The table lists the effective hole mass and effective electron mass of 14 crystals of three elements, calculated with PBE in GPAW 26.7.0. All structures had previously been relaxed with PBEsol. Mean atomic masses are taken from the chemical formulas, not from the calculations.

\begin{tabular}{lrrrr}
\hline
crystal & structure & hole mass (mₑ) & mean atomic mass (u) & electron mass (mₑ) \\
\hline
Au4AsF & P-43m & 0.32 & 146.97 & 0.12 \\
GaIn2P3 & Imm2 & 0.16 & 65.38 & 0.08 \\
AlGa2As3 & Cm & 0.13 & 65.20 & 0.06 \\
CsSnF3 & cubic perovskite & 0.21 & 61.72 & 0.34 \\
MnCdS2 & Cm & 0.24 & 57.87 & 0.09 \\
GaInN2 & Cm & 0.20 & 53.14 & 0.07 \\
Ge2N2O & Imm2 & 1.37 & 37.85 & 0.34 \\
SnSiO4 & C2 & 2.09 & 35.13 & 0.63 \\
Ge2SiN4 & Pm & 1.49 & 32.77 & 0.33 \\
MgAs2O6 & P4\_2/mnm & 1.57 & 30.02 & 0.27 \\
AlGaO3 & C2/m & 4.02 & 28.94 & 0.32 \\
Al5GaN6 & P3m1 & 0.78 & 24.06 & 0.30 \\
CaBe2P2 & P-3m1 & 0.26 & 24.01 & 0.41 \\
TiSiO4 & Pmn2\_1 & 1.73 & 23.32 & 1.17 \\
\hline
\end{tabular}

The effective hole mass ranges from 0.13 mₑ for AlGa2As3 to 4.02 mₑ for AlGaO3. Ranked by effective electron mass, the crystals largely follow the same ranking in effective hole mass, but the match is not exact. The tendency does not hold for CaBe2P2 and MgAs2O6. Although CaBe2P2 has a larger effective electron mass (0.41 mₑ against 0.27 mₑ), its effective hole mass is smaller (0.26 mₑ against 1.57 mₑ). Averaged over the 5 crystals that contain oxygen, the effective hole mass is 2.16 mₑ. For the rest of the table the mean is 0.42 mₑ.